### Computed Grüneisen parameter, heat capacity at 300 K and electronic permittivity for crystals of three elements

For 10 crystals of three elements, the table gives Grüneisen parameter, heat capacity at 300 K and electronic permittivity as calculated with PBEsol in VASP 6.6.1.

| crystal | structure | Grüneisen parameter at 300 K | isobaric heat capacity at 300 K (J/(K·mol of atoms)) | electronic relative permittivity |
|---|---|---|---|---|
| Rb4Br3Cl | Pm-3m | 1.67 | 26 | 2.5 |
| Ba2SnO4 | I4/mmm | 1.66 | 22 | 4.4 |
| K4HF3 | Pm-3m | 1.57 | 23 | 2.2 |
| Na7LiSe4 | P-43m | 1.37 | 25 | 4.0 |
| KYS2 | R-3m | 1.36 | 24 | 5.0 |
| MgSiS3 | R-3 | 1.23 | 22 | 7.4 |
| HfSiC2 | P3m1 | 0.67 | 17 | 12.0 |
| AlGa2P3 | I-4m2 | 0.62 | 21 | 9.8 |
| Mg2TeSe | P-4m2 | 0.45 | 23 | 5.2 |
| LuBSe3 | R-3c | 0.40 | 22 | 7.4 |

The heat capacity at 300 K and the electronic permittivity tend to move in opposite directions: a crystal whose heat capacity at 300 K is higher usually has a lower electronic permittivity. Compare Na7LiSe4 with K4HF3: Na7LiSe4 has the higher heat capacity at 300 K, 25 J/(K·mol of atoms) against 23 J/(K·mol of atoms), and still its electronic permittivity (4.0) is higher than that of K4HF3 (2.2). With 12.0, HfSiC2 has the highest electronic permittivity in the table, while K4HF3 has the lowest, 2.2.